## Results for films that contain antimony: surface energy, work function and band gap

Below are surface energy, work function and band gap for 15 films that contain antimony, as obtained from calculations with PBE in Quantum ESPRESSO.

| crystal | crystal structure | film | surface energy (J/m²) | work function (eV) | band gap (eV) |
|---|---|---|---|---|---|
| B2SbAs(11-20) | R3m | 5.4 Å | 1.199 | 5.2 | 0.0 |
| GeSnSb2Te5(010) | Cm | 9.3 Å | 0.177 | 4.7 | 0.0 |
| PtSb(11-20) | NiAs type | 8.5 Å | 0.627 | 4.6 | 0.0 |
| RuSb2(100) | Pnnm | 6.0 Å | 1.592 | 4.5 | 0.0 |
| MnCoSb(110) | half-Heusler | 6.2 Å | 1.394 | 4.4 | 0.0 |
| Ru2SbP(010) | Pmn2_1 | 19.4 Å | 1.347 | 4.4 | 0.0 |
| InAlSb2(010) | Cm | 5.7 Å | 0.126 | 4.3 | 0.0 |
| SnSb(100) | I-4m2 | 9.1 Å | 0.284 | 4.3 | 0.0 |
| InNi2Sb(100) | Pmn2_1 | 3.8 Å | 0.830 | 4.3 | 0.0 |
| Ga2SbP(11-20) | R-3m | 7.4 Å | 0.477 | 4.2 | 0.0 |
| LaSb2(110) | Cmce | 4.5 Å | 0.399 | 4.2 | 0.0 |
| In6Sb5P(10-10) | P-3m1 | 7.3 Å | 0.286 | 4.1 | 0.0 |
| PdBiSb(001) | P-1 | 12.6 Å | 0.322 | 4.0 | 0.0 |
| HfNi2Sb(10-10) | P6_3/mmc | 7.3 Å | 1.871 | 3.9 | 0.0 |
| K5AuSb2(10-10) | R-3m | 6.9 Å | 0.337 | 2.5 | 0.0 |

The surface energy ranges from 0.126 J/m² for InAlSb2(010) to 1.871 J/m² for HfNi2Sb(10-10). No clear relation between surface energy and work function is seen in this table.